**Formation energy, elastic constant C12 and elastic constant C13 of crystals of space group P3m1 that contain tellurium**

Below are formation energy, elastic constant C12 and elastic constant C13 for 9 crystals of space group P3m1 that contain tellurium. The values were computed with PET-OMat-S+D3(BJ), using UPET.

```
crystal       formation energy (eV/atom)  C12 (GPa)  C13 (GPa)
Ga8Te2SeS5                         −0.55      23.38      11.59
Al2TeSe                            −0.43      24.63      10.11
MgMnTe2                            −0.43      37.04      28.03
Ga3InTeSe3                         −0.43      21.47      12.88
In8Te4Se3S                         −0.38      20.15      13.57
BeCd2Te2Se                         −0.37      32.03      33.29
Zn2Hg2TeSe2S                       −0.34      41.40      37.55
Zn2HgTe3                           −0.27      30.66      29.01
ZnCdHgTe3                          −0.26      33.78      27.36
```

Of the crystals listed, ZnCdHgTe3 has the highest formation energy and Ga8Te2SeS5 the lowest. As a tendency, formation energy is higher in crystals whose elastic constant C13 is higher.

Compare BeCd2Te2Se and ZnCdHgTe3: elastic constant C13 33.29 GPa against 27.36 GPa, formation energy −0.37 eV/atom against −0.26 eV/atom. Here the higher elastic constant C13 comes with a formation energy that is lower. Likewise, MgMnTe2 has a higher elastic constant C13 than In8Te4Se3S (28.03 GPa against 13.57 GPa) and still a lower formation energy (−0.43 eV/atom against −0.38 eV/atom). Of the crystals listed, 3 contain zinc. Their mean formation energy is −0.29 eV/atom, against −0.43 eV/atom for the others. Not all of these crystals are known to be makeable. Calculations of this kind cannot show this, and some exist only on paper.